**Calculated minimum direct gaps of crystals of space group Cm**

Below are calculated minimum direct gaps for 11 crystals of space group Cm. The method throughout is PW91, and the code is SIESTA. The crystal structures were relaxed beforehand with PBE, not with the method used for these values. Unlike the other columns, the mean atomic mass is simply worked out from the formula.

| crystal | mean atomic mass (u) | minimum direct gap (eV) |
|---|---|---|
| Ge2SnTe2Se | 99.69 | 0.44 |
| In2Cd3GeO8 | 54.82 | 0.44 |
| Zn4Cd4Te7S | 102.28 | 0.57 |
| GaIn3P4 | 67.26 | 0.59 |
| Al3GaIn4N8 | 45.13 | 0.79 |
| Si9Ge5 | 43.99 | 0.98 |
| Ga3InO6 | 42.00 | 1.57 |
| MgZnSn2O6 | 42.31 | 1.67 |
| Zn5CdS6 | 52.64 | 1.95 |
| AlGa3O6 | 33.21 | 2.42 |
| Al2B3N5 | 15.64 | 3.00 |

The 3 crystals that contain aluminium have a mean minimum direct gap of 2.07 eV. The others average 1.03 eV. There is a rough trend in the table: a higher mean atomic mass mostly comes with a smaller minimum direct gap. For Zn5CdS6 and Si9Ge5 the rule breaks down. The mean atomic mass is 52.64 u for Zn5CdS6 and 43.99 u for Si9Ge5, while the minimum direct gap is 1.95 eV for Zn5CdS6 and 0.98 eV for Si9Ge5, so the minimum direct gap of Zn5CdS6 is larger.